### Table of maximum zone-centre phonon frequency without LO shift, minimum optical phonon frequency and band gap for crystals of two elements

For 13 crystals of two elements I ran PBE+D3 calculations in Quantum ESPRESSO. The table shows the resulting maximum zone-centre phonon frequency without LO shift, minimum optical phonon frequency and band gap.

| crystal | structure | max. phonon at Γ, no LO shift (cm⁻¹) | min. optical phonon at Γ (cm⁻¹) | band gap (eV) |
|---|---|---|---|---|
| BeO | wurtzite | 872.05 | 328 | 7.67 |
| SiC | wurtzite | 827.40 | 259 | 2.30 |
| Al2O3 | R-3c | 733.30 | 291 | 5.96 |
| AlN | P6_3/mmc | 691.98 | 218 | 3.36 |
| Na2O | Pn-3m | 434.79 | −62 | 0.66 |
| AlP | wurtzite | 434.61 | 102 | 1.95 |
| LiCl | wurtzite | 384.96 | 73 | 6.10 |
| LiAl3 | Cu3Au type | 366.55 | 217 | 0.00 |
| AlCu | P4/mmm | 276.83 | 237 | 0.00 |
| CuCl | wurtzite | 267.30 | 37 | 0.63 |
| Mg2Sn | antifluorite | 214.35 | 191 | 0.00 |
| Mg2Pb | antifluorite | 200.68 | 171 | 0.00 |
| BaIn2 | P4/nmm | 124.59 | 50 | 0.00 |

As a rough trend, the entries with a higher maximum zone-centre phonon frequency without LO shift also have a larger band gap. It doesn't hold for every pair. For SiC I get a maximum zone-centre phonon frequency without LO shift of 827.40 cm⁻¹ and a band gap of 2.30 eV, for LiCl a maximum zone-centre phonon frequency without LO shift of 384.96 cm⁻¹ and a band gap of 6.10 eV, so SiC has the higher maximum zone-centre phonon frequency without LO shift but its band gap is smaller. LiAl3 and CuCl break the trend as well. LiAl3 has the higher maximum zone-centre phonon frequency without LO shift of the two (366.55 cm⁻¹ vs. 267.30 cm⁻¹), but its band gap of 0.00 eV is smaller than the 0.63 eV I get for CuCl. Taking only the 3 crystals that contain oxygen, the average band gap is 4.76 eV. The remaining crystals average 1.43 eV. A negative frequency in this table stands for an imaginary one. Where I see one, I read it as a sign that the structure is not stable as it is.